# Summary of density of states near the Fermi level and surface energy for films with (10-11) faces

The table below lists the density of states near the Fermi level and surface energy of 18 films with (10-11) faces, as calculated with r2SCAN in VASP.

| crystal | crystal structure | film | DOS within 0.2 eV of the Fermi level (states/eV per atom) | surface energy (J/m²) |
|---|---|---|---|---|
| Ir3W(10-11) | P6_3/mmc | 16.1 Å | 0.692 | 3.421 |
| TiB2(10-11) | P6/mmm | 8.1 Å | 0.220 | 3.204 |
| Ta2N(10-11) | P-31m | 6.7 Å | 0.615 | 3.006 |
| Ta6V7(10-11) | R-3m | 8.5 Å | 1.145 | 2.864 |
| Ti6NO(10-11) | P-31c | 8.0 Å | 0.899 | 2.412 |
| VB2(10-11) | P6/mmm | 15.6 Å | 0.353 | 2.128 |
| Ti(10-11) | hcp | 15.4 Å | 1.334 | 2.121 |
| Ti3Sn(10-11) | P6_3/mmc | 3.4 Å | 1.461 | 1.939 |
| Zr3O2(10-11) | R-3c | 11.5 Å | 0.485 | 1.769 |
| ThCu2(10-11) | P6/mmm | 10.1 Å | 0.790 | 1.258 |
| RhPb(10-11) | P6/mmm | 12.1 Å | 0.423 | 1.062 |
| MoB2(10-11) | P6/mmm | 8.2 Å | 0.454 | 1.027 |
| Ag(10-11) | P6_3/mmc | 6.6 Å | 0.315 | 0.994 |
| ThCd2(10-11) | P6/mmm | 8.0 Å | 0.809 | 0.979 |
| LaAu2(10-11) | P6/mmm | 13.5 Å | 0.791 | 0.796 |
| Ba2Sr7(10-11) | P-3m1 | 10.5 Å | 1.533 | 0.389 |
| GeSb2Te2Se2(10-11) | R-3m | 3.5 Å | 0.402 | 0.336 |
| Ba2N(10-11) | R-3m | 13.4 Å | 0.457 | 0.289 |

Of the crystals in the table, Ir3W(10-11) has the highest surface energy, at 3.421 J/m², and Ba2N(10-11) has the lowest, at 0.289 J/m². Comparing surface energy with density of states near the Fermi level across the table does not reveal a consistent trend. A close match in surface energy does not imply a close match in density of states near the Fermi level. The surface energy of VB2(10-11) is 2.128 J/m² and that of Ti(10-11) is 2.121 J/m², while the corresponding densities of states near the Fermi level are 0.353 states/eV per atom and 1.334 states/eV per atom. A mean surface energy of 2.419 J/m² is obtained for the 4 crystals that contain titanium, against 1.451 J/m² for all others.